### Exercise: mean nearest-neighbour distance and density for a set of crystals that contain silicon

The mean nearest-neighbour distance and density of 13 crystals that contain silicon appear in the table that follows. They come from calculations with SevenNet-0+D3(BJ), carried out in SevenNet.

| crystal | mean nearest-neighbour distance (Å) | density (g/cm³) |
|---|---|---|
| Hf2TiSiO8 (Pm) | 1.9245 | 7.18 |
| HfSiO4 (I4_1/amd) | 1.7133 | 6.92 |
| Ru2Si3 (Pbcn) | 2.3446 | 7.00 |
| Si3GeO8 (C2/m) | 1.7823 | 4.75 |
| Si3GeO8 (P312) | 1.6335 | 2.45 |
| Ti2SiSnO8 (I-4m2) | 1.8187 | 4.69 |
| SiGeSn2O8 (Imm2) | 1.8715 | 6.11 |
| SiGeO4 (P2) | 1.6654 | 3.46 |
| SiGe3O8 (P2) | 1.8300 | 5.80 |
| TiSiO4 (P2/c) | 1.8046 | 3.87 |
| SiGeO4 (P6_3mc) | 1.6289 | 2.40 |
| HfSi2SnO8 (Imm2) | 1.8133 | 6.57 |
| In2SiGeO7 (Imma) | 1.9037 | 6.51 |

No crystal in the table exceeds the density of Hf2TiSiO8, which is 7.18 g/cm³, and none falls below that of SiGeO4 (P6_3mc), which is 2.40 g/cm³. The density and the mean nearest-neighbour distance broadly rise together: the crystals with a higher density are, for the most part, those with a larger mean nearest-neighbour distance.

Compare HfSiO4 with Ti2SiSnO8: HfSiO4 has the higher density, 6.92 g/cm³ as against 4.69 g/cm³, and yet its mean nearest-neighbour distance (1.7133 Å) is smaller than that of Ti2SiSnO8 (1.8187 Å). A further case runs against the trend. For HfSi2SnO8 the density is 6.57 g/cm³ and for SiGeSn2O8 it is 6.11 g/cm³, so HfSi2SnO8 has the higher density. Even so, the mean nearest-neighbour distance of HfSi2SnO8, 1.8133 Å, is smaller than the 1.8715 Å of SiGeSn2O8. Averaged over the 3 crystals that contain hafnium, the density comes to 6.89 g/cm³, compared with 4.70 g/cm³ for the rest.